Maximum gap near the Fermi level, outward shift of the neighbours and maximum shift of a host atom computed for point defects in crystals that contain aluminium

Calculated values of maximum gap near the Fermi level, outward shift of the neighbours and maximum shift of a host atom for 14 point defects in crystals that contain aluminium follow. Method: PBE, program: VASP 6.6.1.

| crystal | crystal structure | defect | max. gap near the Fermi level (eV) | mean outward shift of neighbours (Å) | max. shift of a host atom (Å) |
|---|---|---|---|---|---|
| ScAl2GaO6 | R3 | Sc vacancy, cell of 39 atoms | 3.8 | 0.12 | 0.25 |
| Sr2TaAlO6 | Fm-3m | Sr vacancy, cell of 39 atoms | 3.7 | 0.07 | 0.08 |
| AlN | – | N-on-Al antisite, sheet, cell of 32 atoms | 2.3 | −0.35 | 0.35 |
| YAl3Ga2N6 | Cm | Ga-on-Al antisite (site 1 of 3), cell of 36 atoms | 2.3 | 0.05 | 0.06 |
| AlInO3 | C2/m | Al-on-In antisite, cell of 30 atoms | 2.3 | −0.18 | 0.25 |
| La2ScAlO6 | R-3 | O vacancy, cell of 29 atoms | 2.0 | −0.02 | 0.21 |
| Al6P5N | P31m | N-on-P antisite (site 1 of 2), cell of 36 atoms | 1.5 | −0.33 | 0.34 |
| Al5Ga2As5P2 | R3m | As-on-P antisite (site 1 of 2), cell of 42 atoms | 1.1 | 0.07 | 0.07 |
| AlIn2Cu3O6 | C2/m | O vacancy (next to 2 Al, 1 Cu and 1 In), cell of 35 atoms | 1.1 | −0.05 | 0.71 |
| AlInCu2O4 | Pnnm | In vacancy, cell of 31 atoms | 0.8 | 0.09 | 0.10 |
| AlGa3In2N6 | P3m1 | Al-on-In antisite (site 1 of 2), cell of 36 atoms | 0.7 | −0.21 | 0.25 |
| Al2Ga3In3N8 | P3m1 | In-on-Ga antisite (site 2 of 3), cell of 48 atoms | 0.5 | 0.16 | 0.17 |
| AlGaSbP | Pmm2 | Sb vacancy, cell of 31 atoms | 0.3 | −0.45 | 0.67 |
| AlInBiSb | R3m | Sb vacancy, cell of 27 atoms | 0.2 | −0.29 | 0.59 |

Of all entries, the In-on-Ga antisite in Al2Ga3In3N8 reaches the largest outward shift of the neighbours (0.16 Å), while the Sb vacancy in AlGaSbP has the smallest (−0.45 Å). As a rule, the entries with larger outward shifts of the neighbours show smaller maximum shifts of a host atom. The Sc vacancy in ScAl2GaO6 and the Ga-on-Al antisite in YAl3Ga2N6 go against this: the Sc vacancy in ScAl2GaO6 has the larger outward shift of the neighbours (0.12 Å against 0.05 Å), yet its maximum shift of a host atom is larger, 0.25 Å against 0.06 Å. The 3 crystals that contain phosphorus have a mean outward shift of the neighbours of −0.24 Å, the others one of −0.06 Å.